## Crystals of space group Pm: density and volume per atom

The calculations used optB88-vdW as implemented in SIESTA 5.4.2. They were carried out for 14 crystals of space group Pm. The table gives the resulting density and volume per atom. Unlike the other columns, the mean atomic mass is fixed by the formula.

```
crystal	density (g/cm³)	volume per atom (Å³)	mean atomic mass (u)
Au2PTe3I2	7.4	29.702	132.69
Nb2W2Te7Se	7.9	26.645	127.14
MgCdHg2Te3S	6.1	32.201	119.09
Ni2Pd4Ge2Sn	9.7	15.311	89.67
NiPd3Si3Ge	7.4	15.025	66.85
Zr2HfMoC2N2	8.5	12.471	63.62
Zr4Se3S5	4.4	24.043	63.51
Ti2IBr2Cl3	3.7	27.431	61.10
Si3Pb3N8	6.8	14.207	58.42
TaNbO5	6.0	14.047	50.55
Co3NiSi3Ge	6.5	12.488	49.05
Ge3Sn3N8	5.4	15.006	49.01
Al2GaInP4	3.3	22.535	45.30
Si4GeSnC2	4.0	17.105	40.96
```

The table shows a tendency. A higher density usually comes with a higher mean atomic mass. An exception appears with Co3NiSi3Ge and Zr4Se3S5. With 6.5 g/cm³, Co3NiSi3Ge has the higher density, while Zr4Se3S5 has 4.4 g/cm³. The mean atomic mass of Co3NiSi3Ge, 49.05 u, is lower than the 63.51 u of Zr4Se3S5.

Comparison: Zr4Se3S5 against Co3NiSi3Ge. The mean atomic mass is larger for Zr4Se3S5. Its volume per atom is also larger, 24.043 Å³ against 12.488 Å³. Density equals mean atomic mass divided by volume per atom. The volume difference is the reason Zr4Se3S5 is less dense. The tendency also fails for Ni2Pd4Ge2Sn relative to Au2PTe3I2. Here Ni2Pd4Ge2Sn is the crystal with the higher density, 9.7 g/cm³ as opposed to 7.4 g/cm³. Its mean atomic mass, however, is lower than that of Au2PTe3I2, with 89.67 u as opposed to 132.69 u. The heavier atoms of Au2PTe3I2 would raise its density. Their larger volume lowers it more. The volumes per atom are 29.702 Å³ for Au2PTe3I2 and 15.311 Å³ for Ni2Pd4Ge2Sn. This accounts for Au2PTe3I2 being the less dense crystal. The highest density in the table belongs to Ni2Pd4Ge2Sn, with 9.7 g/cm³. The lowest belongs to Al2GaInP4, with 3.3 g/cm³. The mean density is 7.9 g/cm³ for the 3 crystals that contain nickel. For the rest it is 5.8 g/cm³.